**Results for crystals that contain copper: transverse speed of sound and longitudinal speed of sound**

The table lists transverse speed of sound and longitudinal speed of sound for 12 crystals that contain copper. All values were calculated with MACE-MPA-0 in MACE 0.3.16.

| crystal | transverse speed of sound (km/s) | longitudinal speed of sound (km/s) |
|---|---|---|
| Cu2AgPt (P2) | 1.9 | 4.05 |
| Mn2AlCu (Pmmm) | 3.1 | 5.76 |
| CoCu (I4_1/amd) | 2.8 | 5.37 |
| CdCu2GeTe4 (Ama2) | 1.4 | 3.06 |
| CuBiO2 (R-3m) | 1.7 | 3.90 |
| GaTlCu2S4 (I-42m) | 2.1 | 4.21 |
| LiCuH2 (P4/mmm) | 3.3 | 5.78 |
| ScCuTe2 (P3m1) | 2.0 | 3.88 |
| La2YCu3O6 (C2/m) | 2.5 | 5.37 |
| Ta3Nb3Co4Cu2 (I4/mmm) | 2.1 | 4.63 |
| FeCuSe2 (P3m1) | 1.4 | 3.61 |
| Cu4PdSn (C2) | 1.9 | 4.22 |

A higher transverse speed of sound goes with a higher longitudinal speed of sound in most cases here. This does not hold for ScCuTe2 and Cu2AgPt. ScCuTe2 has the higher transverse speed of sound of the two, 2.0 km/s against 1.9 km/s. Its longitudinal speed of sound of 3.88 km/s is lower than the 4.05 km/s of Cu2AgPt. The longitudinal speed of sound is highest for LiCuH2 (5.78 km/s) and lowest for CdCu2GeTe4 (3.06 km/s).